**Computed defect formation energy and maximum shift of a host atom of point defects in crystals that contain nickel**

The following table reports calculated values of the defect formation energy and maximum shift of a host atom for 9 point defects in crystals that contain nickel, obtained at the PET-OMat-S level in UPET.

```
crystal,crystal structure,defect,defect formation energy (eV),max. shift of a host atom (Å)
NiSb2,Pnnm,"Sb interstitial, cell of 25 atoms",2.560,2.35
In3Ni2,P-3m1,"In vacancy (11-fold site), cell of 29 atoms",1.103,0.33
NiSi2,I4/mcm,"Si vacancy, +0.8% biaxial strain in the (001) plane, cell of 23 atoms",0.306,0.20
HfNiGe,half-Heusler,"Ni vacancy, cell of 23 atoms",1.695,0.18
VNiSi,half-Heusler,"V interstitial, cell of 25 atoms",0.892,0.11
Ti2AlNi2Sb,R3m,"Al vacancy, cell of 23 atoms",3.759,0.07
FeCo2NiB2,Cm,"Fe vacancy, cell of 35 atoms",1.730,0.07
NiTe2,CdI2 type,"Ni interstitial, cell of 28 atoms",-0.008,0.04
AlNi7,Fm-3m,"Ni vacancy (next to 12 Ni), cell of 31 atoms",1.638,0.02
```

No consistent connection between the defect formation energy and the maximum shift of a host atom emerges from these data. The highest defect formation energy in the set belongs to the Al vacancy in Ti2AlNi2Sb (3.759 eV), and the lowest to the Ni interstitial in NiTe2 (−0.008 eV). Throughout, the defects are taken to be neutral, and their energies are referred to the pure elements with which atoms are exchanged.